For 13 crystals that contain indium, band gaps were calculated with PBE using GPAW. The results are listed below. The calculations used structures previously relaxed with PBEsol. The mean atomic mass column is derived from the formula and was not calculated.

| crystal | mean atomic mass (u) | band gap (eV) |
|---|---|---|
| GaIn2Te3 (P-3m1) | 113.7 | 0.000 |
| InBiP2 (Cm) | 96.4 | 0.000 |
| In2SbP (P-4m2) | 95.6 | 0.000 |
| In2Se3 (Imm2) | 93.3 | 0.175 |
| InCuSe2 (I-42d) | 84.1 | 0.000 |
| Al3In3Sb2As2P2 (Cm) | 73.4 | 0.583 |
| AlInAs2 (R3m) | 72.9 | 0.601 |
| GaIn3N4 (Amm2) | 58.8 | 0.000 |
| YInN2 (P3m1) | 57.9 | 1.372 |
| AlIn2N3 (P-3m1) | 49.8 | 1.223 |
| Ga3InN4 (P-4m2) | 47.5 | 0.967 |
| Ga4InBN6 (P3m1) | 40.7 | 0.850 |
| Sc3InN4 (P-6m2) | 38.2 | 1.347 |

The table shows a tendency for band gap to be smaller where mean atomic mass is higher. The tendency does not hold for In2Se3 and GaIn3N4. With mean atomic mass values of 93.3 u and 58.8 u, the band gap of In2Se3 is larger: 0.175 eV against 0.000 eV. GaIn3N4 (mean atomic mass 58.8 u, band gap 0.000 eV) and YInN2 (mean atomic mass 57.9 u, band gap 1.372 eV) match closely in mean atomic mass but not in band gap.

Measured band gaps are usually larger than those calculated with PBE.